Worked example: longitudinal speed of sound, elastic constant C12, shear modulus and elastic constant C13 of crystals of three elements

We look at 8 crystals of three elements. The table gives their longitudinal speed of sound, elastic constant C12, shear modulus and elastic constant C13. The values were calculated in UPET with PET-OMAD-S.

| crystal | longitudinal speed of sound (km/s) | C12 (GPa) | shear modulus (GPa) | C13 (GPa) |
|---|---|---|---|---|
| CdSO4 (I-4) | 2.822 | 8.8 | 6.73 | 14 |
| SrB2C2 (I4/mcm) | 8.230 | 178.8 | 94.00 | 29 |
| MgZn2Se3 (I-4m2) | 4.295 | 27.9 | 21.65 | 47 |
| Hg5Te4Se (R3m) | 2.693 | 34.4 | 11.38 | 30 |
| Zn5Te3Se2 (R3m) | 3.915 | 36.5 | 24.32 | 31 |
| Zn2SeS (R3m) | 4.763 | 47.7 | 30.59 | 41 |
| Sr6GaAs5 (P6_3/mcm) | 3.723 | 14.6 | 19.37 | 17 |
| CaZn2As2 (P-3m1) | 4.577 | 38.0 | 35.38 | 33 |

As a rule, the shear modulus is higher in the crystals whose longitudinal speed of sound is higher. The rule is not strict. The trend fails for CdSO4 and Hg5Te4Se. Their longitudinal speed of sound values are 2.822 km/s and 2.693 km/s. Their shear modulus values are 6.73 GPa and 11.38 GPa. The shear modulus of CdSO4 is lower, although its longitudinal speed of sound is higher. Of all the crystals, SrB2C2 has the highest shear modulus. It is 94.00 GPa. At the other end stands CdSO4, with 6.73 GPa.